**Elastic constant C44 and Poisson's ratio for crystals of space group P3m1**

The elastic constant C44 and Poisson's ratio given here for 9 crystals of space group P3m1 come from PET-OMat-S calculations in UPET 0.3.1. Such calculations leave open whether all of these crystals can be made, and some have never existed beyond paper.

| crystal | C44 (GPa) | Poisson's ratio |
|---|---|---|
| InSbAsN | 19 | 0.410 |
| ZnCrSe2 | 7 | 0.404 |
| MnCrBiP | 42 | 0.271 |
| In2Ni2Au | 30 | 0.359 |
| MgZnCd2S4 | 18 | 0.341 |
| Ta3VN2 | 77 | 0.345 |
| Mn2TeS | 6 | 0.365 |
| MnFeCo9Pt | 63 | 0.275 |
| TaVMoP3 | 178 | 0.231 |

The Poisson's ratio mostly falls as the elastic constant C44 rises, being lower in crystals whose elastic constant C44 is higher. The tendency fails for InSbAsN compared with Mn2TeS: elastic constant C44 19 GPa against 6 GPa, yet Poisson's ratio 0.410 against 0.365, so its Poisson's ratio is higher despite its higher elastic constant C44.

Likewise, the elastic constant C44 of In2Ni2Au is higher than that of MgZnCd2S4 (30 GPa against 18 GPa), while its Poisson's ratio is higher (0.359 against 0.341). The Poisson's ratio ranges from 0.231 for TaVMoP3 to 0.410 for InSbAsN.